Table of outward shift of the neighbours and maximum shift of a host atom, calculated with PBE in the unnamed code, covering 13 point defects in crystals that contain caesium.

<table>
<tr><th>crystal</th><th>crystal structure</th><th>defect</th><th>mean outward shift of neighbours (Å)</th><th>max. shift of a host atom (Å)</th></tr>
<tr><td>Cs2MoCl6</td><td>Fm-3m</td><td>Mo vacancy, cell of 35 atoms</td><td>0.71</td><td>0.706</td></tr>
<tr><td>Cs4TiGeCl12</td><td>R-3m</td><td>Cl vacancy (next to 1 Ti), cell of 35 atoms</td><td>0.35</td><td>0.391</td></tr>
<tr><td>Cs2O</td><td>R-3m</td><td>O vacancy, cell of 35 atoms</td><td>0.26</td><td>0.304</td></tr>
<tr><td>CsBi</td><td>P2_1/c</td><td>Bi vacancy (site 3 of 4), cell of 31 atoms</td><td>0.24</td><td>0.432</td></tr>
<tr><td>CsRb4Ca2As3</td><td>I4/mmm</td><td>As vacancy (4-fold site), cell of 29 atoms</td><td>0.11</td><td>0.119</td></tr>
<tr><td>Cs3TeF</td><td>Pm-3m</td><td>Te vacancy, cell of 34 atoms</td><td>0.08</td><td>0.100</td></tr>
<tr><td>Cs2SnCl6</td><td>Fm-3m</td><td>Cl vacancy, cell of 35 atoms</td><td>0.02</td><td>0.205</td></tr>
<tr><td>CsHgF3</td><td>P4/mmm</td><td>F vacancy (site 1 of 2), +2% biaxial strain in the (001) plane, cell of 29 atoms</td><td>0.02</td><td>0.288</td></tr>
<tr><td>Cs3La3Si2I4</td><td>Cc</td><td>I vacancy (site 2 of 4), cell of 23 atoms</td><td>−0.02</td><td>0.256</td></tr>
<tr><td>Cs2Rb2BrCl3</td><td>Pmm2</td><td>Cl-on-Br antisite, +0.8% biaxial strain in the (100) plane, cell of 32 atoms</td><td>−0.04</td><td>0.065</td></tr>
<tr><td>Cs4PBr</td><td>R-3m</td><td>Cs vacancy (next to 1 Br, 6 Cs and 3 P), cell of 23 atoms</td><td>−0.16</td><td>0.545</td></tr>
<tr><td>CsLaZnTe3</td><td>Cmcm</td><td>La vacancy, cell of 35 atoms</td><td>−0.24</td><td>0.427</td></tr>
<tr><td>CsNaH2O2</td><td>Pm</td><td>O vacancy (6-fold site), cell of 47 atoms</td><td>−1.17</td><td>1.179</td></tr>
</table>

Range of outward shift of the neighbours: from −1.17 Å for the O vacancy in CsNaH2O2 up to 0.71 Å for the Mo vacancy in Cs2MoCl6. In this table the outward shift of the neighbours and the maximum shift of a host atom show no clear relation.